### Table of net spin moment per atom and density of states near the Fermi level for sheets that contain iron

The net spin moment per atom and density of states near the Fermi level shown here for 8 sheets that contain iron come from PBE calculations run in GPAW 26.7.0. The crystal structures had been relaxed with PBEsol before these calculations.

```
crystal   net moment per atom (μB)  DOS within 0.2 eV of the Fermi level (states/eV per atom)
FeRuBr6                        0.6                                                      1.154
FeICl                          1.3                                                      0.851
FeRuSeC                        0.3                                                      0.844
MnFeTe2                        0.9                                                      0.609
MnFePBr                        0.9                                                      0.606
ZnFePBr                        0.7                                                      0.483
Fe2BiCl                        1.3                                                      0.450
VFeTe2S2                       0.0                                                      0.421
```

Density of states near the Fermi level ranges from 0.421 states/eV per atom for VFeTe2S2 to 1.154 states/eV per atom for FeRuBr6. Density of states near the Fermi level shows no clear dependence on net spin moment per atom here.